# Elemental crystals and their volume per atom and density of states near the Fermi level

In this section I turn to 11 elemental crystals. Their volume per atom and density of states near the Fermi level, as listed below, come from calculations with HSE06 that I carried out in the unnamed code.

```
crystal      volume per atom (Å³)  DOS within 0.2 eV of the Fermi level (states/eV per atom)
Mo (Fddd)                    15.7                                                      0.525
Pt (I4/mmm)                  15.3                                                      0.881
V (Fddd)                     13.3                                                      0.879
Ti (Fddd)                    17.2                                                      1.046
W (Ibam)                     16.2                                                      0.691
Nb (Fd-3m)                   18.5                                                      0.799
In (hcp)                     26.9                                                      0.422
Ir (hcp)                     14.0                                                      0.919
Rh (I4/mmm)                  13.8                                                      0.777
Rh (bcc)                     14.6                                                      0.810
Nb (bcc)                     17.7                                                      1.257
```

Between density of states near the Fermi level and volume per atom the table shows no evident connection. The density of states near the Fermi level ranges from 0.422 states/eV per atom for In to 1.257 states/eV per atom for Nb (bcc).